### Crystals with the Heusler structure: maximum atomic spin moment, volume per atom and degree of spin polarisation near the Fermi level

Calculations with r2SCAN, performed in VASP, yield the maximum atomic spin moment, volume per atom and degree of spin polarisation near the Fermi level of the 12 crystals with the Heusler structure listed below.

\begin{tabular}{lrrr}
\hline
crystal & max. spin moment of an atom (μB) & volume per atom (Å³) & degree of spin polarisation (\%) \\
\hline
MnInNi2 & 3.905 & 13.7 & 51 \\
LiErHg2 & 2.780 & 21.9 & 55 \\
MnCo2Pb & 3.591 & 14.1 & 26 \\
FePd2Pt & 3.498 & 14.8 & 37 \\
AlCo2Ru & 1.699 & 12.4 & 23 \\
ZnCo2Ge & 0.553 & 11.4 & 28 \\
FeCo2Pt & 3.064 & 12.6 & 68 \\
MnAg2Sn & 4.180 & 18.5 & 23 \\
TiCo2Sn & 1.236 & 13.9 & 99 \\
Al2CoNi & 1.094 & 11.7 & 39 \\
CdCo2Ge & 0.961 & 13.4 & 33 \\
FeCoPd2 & 3.347 & 13.6 & 89 \\
\hline
\end{tabular}

A larger volume per atom goes, as a rule, with a larger maximum atomic spin moment. A counterexample is provided by LiErHg2 and MnInNi2. The volume per atom is 21.9 Å³ for LiErHg2 and 13.7 Å³ for MnInNi2, so that of LiErHg2 is larger. The maximum atomic spin moment is 2.780 μB for LiErHg2 and 3.905 μB for MnInNi2, so that of LiErHg2 is smaller. A further exception is TiCo2Sn, whose volume per atom of 13.9 Å³ is larger than the 12.6 Å³ of FeCo2Pt, while its maximum atomic spin moment of 1.236 μB is smaller than that of FeCo2Pt (3.064 μB).